Crystals of space group P4/nmm that contain phosphorus and their computed lattice parameter c, minimum direct gap, elastic constant C11 and effective electron mass

Here is what I got for 7 crystals of space group P4/nmm that contain phosphorus. The table lists their lattice parameter c, minimum direct gap, elastic constant C11 and effective electron mass, all calculated with PBEsol in VASP.

```
crystal,c (Å),minimum direct gap (eV),C11 (GPa),electron mass (mₑ)
NaSrP,5.641,0.30,62,0.086
RbCdP,8.041,0.57,70,0.103
KCdP,7.702,0.61,77,0.108
KMgP,7.523,1.79,78,0.199
SrZnPF,8.917,0.80,144,0.247
CsCdP,8.545,0.41,63,0.263
LiBeP,5.958,1.52,180,0.319
```

Of all the entries, LiBeP comes out with the highest elastic constant C11 (180 GPa), while the lowest elastic constant C11 belongs to NaSrP (62 GPa). I see a tendency for a larger minimum direct gap to come with a higher elastic constant C11, with a few entries that don't follow it. I'd point to KMgP and SrZnPF as one exception. The minimum direct gap is 1.79 eV for KMgP and 0.80 eV for SrZnPF, while the elastic constant C11 is 78 GPa for KMgP and 144 GPa for SrZnPF, so the elastic constant C11 of KMgP is lower despite its larger minimum direct gap.